Below are 11 crystals of space group Cm. For each, the table gives density, band gap and effective electron mass, calculated with r2SCAN in VASP.

\begin{tabular}{lrrr}
\hline
crystal & density (g/cm³) & band gap (eV) & electron mass (mₑ) \\
\hline
Sc2HfGeO7 & 5.1 & 5.00 & 1.75 \\
Mg3ScAl3In2O12 & 4.4 & 3.75 & 0.38 \\
ScNb2AlO8 & 4.2 & 3.74 & 1.16 \\
Ta3NbN4O4 & 7.7 & 2.37 & 1.44 \\
In4Br3Cl & 4.8 & 1.31 & 0.26 \\
AlGa4InAs5P & 4.9 & 1.00 & 0.07 \\
AlCdAgTe3 & 5.4 & 0.89 & 0.13 \\
AlGa2In2As4P & 5.0 & 0.85 & 0.07 \\
GaIn2AsP2 & 4.9 & 0.85 & 0.07 \\
AlGa2In2SbAs4 & 5.2 & 0.60 & 0.04 \\
Al2GaInSbAsP2 & 4.2 & 0.34 & 0.18 \\
\hline
\end{tabular}

At the top of the range is Sc2HfGeO7, with the largest band gap: 5.00 eV. At the bottom is Al2GaInSbAsP2, with 0.34 eV. Look at effective electron mass and band gap side by side. A larger effective electron mass usually comes with a larger band gap. Al2GaInSbAsP2 goes against this. Its effective electron mass is larger than that of AlGa4InAs5P, 0.18 mₑ against 0.07 mₑ. Yet its band gap is smaller: 0.34 eV against 1.00 eV.